Listed below are 11 crystals of three elements together with their density and volume per atom, as calculated with rigid-ion Morse using LAMMPS. The column with the mean atomic mass is derived from the formula and not from any calculation.

```
crystal         structure  density (g/cm³)  mean atomic mass (u)  volume per atom (Å³)
ZnSiO3               Pnma              5.5                  28.3                   8.6
Li4SiO4               P-1              2.3                  13.3                   9.5
ZrTi3O8              Pmmm              4.5                  30.2                  11.1
BaSiO3   cubic perovskite              6.2                  42.7                  11.3
MgZn4O5                Cm              5.2                  36.6                  11.7
MgZn2O3             I-4m2              4.8                  33.8                  11.8
MgZn2O3            C222_1              4.8                  33.8                  11.8
Sr2ZrO4              Pbam              5.1                  47.2                  15.4
Sr6GeO8             Fm-3m              4.7                  48.4                  17.0
BaSr3O4             Pm-3m              5.3                  58.0                  18.0
ZrSiO4               Pmma              2.1                  30.6                  24.1
```

The largest volume per atom in the table belongs to ZrSiO4 (24.1 Å³), the smallest to ZnSiO3 (8.6 Å³). In general, a higher mean atomic mass goes with a larger volume per atom, although the trend is not strict.

The comparison of BaSiO3 with ZrSiO4 departs from the trend: the mean atomic mass is 42.7 u for BaSiO3 and 30.6 u for ZrSiO4, but the volume per atom is 11.3 Å³ and 24.1 Å³, so BaSiO3 has the smaller value. Averaged over the 3 crystals that contain zirconium, the volume per atom is 16.9 Å³. For the remaining crystals the mean is 12.5 Å³.